**Band gap, volume per atom and longitudinal speed of sound for a set of crystals that contain yttrium**

For 18 crystals that contain yttrium, the band gap, volume per atom and longitudinal speed of sound were calculated with PBEsol using GPAW 26.7.0. The results are collected in the following table.

```
crystal	structure	band gap (eV)	volume per atom (Å³)	longitudinal speed of sound (km/s)
YB6	Pm-3m	0.00	9.7	8.69
LaYB4C4	P4/m	0.00	10.7	8.29
Y2ScAlO6	R-3	4.40	11.3	7.13
YAlO3	P3m1	2.86	11.8	5.67
Y2ScAlN4	P2/m	0.17	12.0	8.16
LuYV2O8	I-4m2	2.88	12.9	6.33
KYSn2O6	Fm-3m	1.74	13.0	7.01
YNi2	cubic Laves	0.00	14.7	5.17
Y3ScCu4	Im-3m	0.00	19.2	4.64
LuYCu2	Heusler	0.00	19.4	4.05
LiYS2	R-3m	1.75	19.6	5.38
Na2LiY3S6	C2/m	2.08	21.3	5.28
LuY3Pt4Sb4	P-43m	0.30	22.9	4.22
Y4CdHg3	Im-3m	0.00	24.8	3.48
YSn3	Cu3Au type	0.00	24.9	3.58
Y4BiAs3	Pm-3m	0.00	25.4	4.67
Y4Bi3As	Pm-3m	0.00	28.7	3.89
Cs2NaYCl6	Fm-3m	5.04	30.1	3.37
```

On the whole, the volume per atom is smaller where the longitudinal speed of sound is higher, though the tendency is not strict. Comparing Na2LiY3S6 with Y3ScCu4 gives a counterexample. The longitudinal speed of sound is higher for Na2LiY3S6 (5.28 km/s against 4.64 km/s), while the volume per atom is larger (21.3 Å³ against 19.2 Å³). Likewise, Y4BiAs3 does not follow the tendency when set beside LuYCu2. Its longitudinal speed of sound is higher (4.67 km/s against 4.05 km/s for LuYCu2), and yet its volume per atom (25.4 Å³) is larger than that of LuYCu2 (19.4 Å³).